**Densities across crystals that contain oxygen**

We run PET-OMat-S calculations in UPET 0.3.1 on 11 crystals that contain oxygen and collect their densities in the table below. We don't compute the mean atomic mass. It follows directly from the chemical formula.

```
crystal     structure  density (g/cm³)  mean atomic mass (u)
RuBiO3            R3m             8.86                    72
BaZrHfPbO6       Pmmm             7.99                    71
BaSrTa2O6        Amm2             8.26                    68
Ba2TaRuO6      P4/mmm             7.87                    65
KHf2AsO6         Amm2             6.67                    57
SrCu2O2      I4_1/amd             5.46                    49
ZnSnO3           C2/m             6.03                    46
MgSnO3           Pnma             5.56                    38
Na2PdGeO4       P-3m1             4.14                    36
ScVO4          I4_1/a             4.08                    27
Mg3B2O6          Pnnm             3.00                    17
```

- When the mean atomic mass goes up, the density mostly goes up with it.
- Take BaZrHfPbO6 and BaSrTa2O6. The mean atomic mass of BaZrHfPbO6 is higher, 71 u against 68 u, but its density, 7.99 g/cm³, is lower than that of BaSrTa2O6, 8.26 g/cm³.
- Compare BaZrHfPbO6 with BaSrTa2O6. The atoms of BaZrHfPbO6 are heavier, but each one also gets more space: 14.76 Å³ against 13.72 Å³. Since density is the mean atomic mass divided by the volume per atom, that extra space is what makes BaZrHfPbO6 the less dense one.
- Of all these crystals, Mg3B2O6 shows the lowest density at 3.00 g/cm³, while RuBiO3 reaches 8.86 g/cm³, the highest density here.

These calculations do not tell us whether all of these crystals can be made, and some of them exist only on paper.